Table of defect formation energy and gap between filled and empty levels: point defects in crystals that contain silicon

The following 15 point defects in crystals that contain silicon were calculated with PBE in VASP, and the table reports their defect formation energy and gap between filled and empty levels.

```
crystal    crystal structure                                                                              defect  defect formation energy (eV)  gap between filled and empty levels (eV)
SiGeN2O                   Cm                                                        Ge vacancy, cell of 29 atoms                         9.588                                      0.20
Mg4SiSnO8              F-43m                                          O vacancy (next to 1 Si), cell of 27 atoms                         5.980                                      1.16
Sc2TiSiO7                 Cm                                           O vacancy (site 3 of 5), cell of 32 atoms                         5.419                                      2.22
SiC                      R3m                                    Si-on-C antisite (site 5 of 5), cell of 40 atoms                         4.193                                      0.49
SiGeO4                   I-4                                                 Ge-on-Si antisite, cell of 30 atoms                         3.520                                      4.31
Si9Ge                     Cm                                          Si vacancy (site 7 of 9), cell of 29 atoms                         3.501                                      0.00
SiGe5                   Imm2                                Ge vacancy (next to 3 Ge and 1 Si), cell of 29 atoms                         2.737                                      0.00
Si3Ge5                 P-42m  Ge vacancy (next to 4 Ge), −1% biaxial strain in the (001) plane, cell of 31 atoms                         2.630                                      0.00
Si6Ge7Sn                 R3m                                                   Ge interstitial, cell of 43 atoms                         2.453                                      0.00
SiGe2                   P3m1                                         Si vacancy (next to 4 Ge), cell of 35 atoms                         2.285                                      0.00
Si5GeSn2                  Cm                                          Si vacancy (site 3 of 3), cell of 31 atoms                         1.777                                      0.00
Si3Ge2Sn                Imm2                                Ge vacancy (next to 2 Ge and 2 Sn), cell of 29 atoms                         1.456                                      0.00
Si3Ge3SnC                R3m                                                   Cu interstitial, cell of 33 atoms                         0.345                                      0.00
Si8Ge3Sn                P3m1                                   Ge-on-Si antisite (site 3 of 8), cell of 36 atoms                        -0.035                                      0.16
SiGe4Sn                 P3m1                                                 Sn-on-Si antisite, cell of 54 atoms                        -0.093                                      0.00
```

The defect formation energy is highest for the Ge vacancy in SiGeN2O and lowest for the Sn-on-Si antisite in SiGe4Sn, with values of 9.588 eV and -0.093 eV respectively. A higher defect formation energy usually goes with a larger gap between filled and empty levels in this table. One departure concerns the Si vacancy in Si9Ge and the Ge-on-Si antisite in Si8Ge3Sn. The defect formation energy is 3.501 eV for the Si vacancy in Si9Ge and -0.035 eV for the Ge-on-Si antisite in Si8Ge3Sn, while the gap between filled and empty levels is 0.00 eV and 0.16 eV respectively, so the gap between filled and empty levels of the Si vacancy in Si9Ge is smaller despite the higher defect formation energy.

All defects considered here are neutral. Their energies are given for atoms exchanged with the pure elements.